The rows hold 9 crystals of two elements. Their elastic constant C33, mean nearest-neighbour distance, Debye temperature and elastic constant C12 are calculated values, obtained with PET-OMat-S in UPET.

<table>
<tr><th>crystal</th><th>structure</th><th>C33 (GPa)</th><th>mean nearest-neighbour distance (Å)</th><th>elastic Debye temperature (K)</th><th>C12 (GPa)</th></tr>
<tr><td>Li9Si4</td><td>P6_3/mmc</td><td>126</td><td>2.52</td><td>593.1</td><td>32</td></tr>
<tr><td>LaSm</td><td>R-3m</td><td>49</td><td>3.67</td><td>142.6</td><td>18</td></tr>
<tr><td>TaN</td><td>NiAs type</td><td>574</td><td>2.24</td><td>516.3</td><td>241</td></tr>
<tr><td>MnGa2</td><td>P4/mmm</td><td>294</td><td>2.51</td><td>417.6</td><td>−5</td></tr>
<tr><td>CoCu</td><td>NiAs type</td><td>290</td><td>2.49</td><td>408.7</td><td>156</td></tr>
<tr><td>ThBi2</td><td>P4/nmm</td><td>84</td><td>3.28</td><td>154.8</td><td>67</td></tr>
<tr><td>Ta2Nb</td><td>P-3m1</td><td>219</td><td>2.84</td><td>190.2</td><td>163</td></tr>
<tr><td>Co3Rh</td><td>R-3m</td><td>370</td><td>2.50</td><td>473.6</td><td>118</td></tr>
<tr><td>La3Ni2</td><td>R-3</td><td>57</td><td>2.85</td><td>113.5</td><td>39</td></tr>
</table>

Sort the rows by mean nearest-neighbour distance, and the elastic constant C33 mostly falls. MnGa2 and CoCu go against this. MnGa2 has the larger mean nearest-neighbour distance (2.51 Å against 2.49 Å) but the higher elastic constant C33 (294 GPa against 290 GPa). In mean nearest-neighbour distance, Li9Si4 and Co3Rh are close, at 2.52 Å and 2.50 Å. In elastic constant C33 they are far apart, at 126 GPa and 370 GPa. LaSm has the largest mean nearest-neighbour distance in the table, 3.67 Å. TaN has the smallest mean nearest-neighbour distance, 2.24 Å.